**Results for crystals of space group I-4m2: minimum optical phonon frequency, density, Poisson's ratio and elastic constant C11**

The following 20 crystals of space group I-4m2 are shown with minimum optical phonon frequency, density, Poisson's ratio and elastic constant C11. The calculations used PBE and were run in VASP.

| crystal | min. optical phonon at Γ (cm⁻¹) | density (g/cm³) | Poisson's ratio | C11 (GPa) |
|---|---|---|---|---|
| Al4GaP5 | 87 | 2.65 | 0.2543 | 154.55 |
| TiSi4C5 | 153 | 3.31 | 0.2686 | 433.22 |
| AlGa2P3 | 96 | 3.44 | 0.2385 | 153.85 |
| Al2TlP3 | 64 | 4.22 | 0.2689 | 130.58 |
| GaIn2P3 | 64 | 4.43 | 0.2629 | 118.51 |
| AlGa2As3 | 73 | 4.57 | 0.2355 | 123.76 |
| Al2Ga3Sb2As3 | 51 | 4.64 | 0.2411 | 107.63 |
| AlGa4Sb5 | 39 | 5.05 | 0.2387 | 87.99 |
| Ga2TlP3 | 51 | 5.22 | 0.2466 | 125.23 |
| Zn5Te3Se2 | 41 | 5.32 | 0.2866 | 86.03 |
| In5Sb4As | 35 | 5.37 | 0.2792 | 69.10 |
| LaTaSi2O8 | 101 | 5.78 | 0.3303 | 321.63 |
| Ga3BiAs2 | 41 | 5.87 | 0.2602 | 89.79 |
| ScTaO4 | 97 | 5.94 | 0.3508 | 369.12 |
| ZrHfGe2O8 | 112 | 6.21 | 0.3095 | 340.22 |
| LaTaGe2O8 | 75 | 6.25 | 0.3310 | 288.93 |
| HfGeO4 | 134 | 6.91 | 0.3464 | 302.02 |
| ZrFePdSi2 | 131 | 6.93 | 0.2818 | 266.94 |
| Hf2SiSnO8 | 30 | 7.18 | 0.3587 | 272.73 |
| TiWO4 | 124 | 7.27 | 0.2757 | 511.46 |

Where the density is higher, the Poisson's ratio is mostly higher as well. Compare AlGa4Sb5 and TiSi4C5. The density is higher for AlGa4Sb5 (5.05 g/cm³) than for TiSi4C5 (3.31 g/cm³). The Poisson's ratio is lower for AlGa4Sb5 (0.2387) than for TiSi4C5 (0.2686). TiWO4 and ScTaO4 likewise do not follow the tendency. With 7.27 g/cm³, the density of TiWO4 is higher than the 5.94 g/cm³ of ScTaO4. Its Poisson's ratio of 0.2757 is nonetheless lower than 0.3508. Averaged over the 7 crystals that contain oxygen, the Poisson's ratio is 0.3289. For the others it is 0.2587.

PBE usually gives volumes slightly larger than measured. Densities are then slightly too low.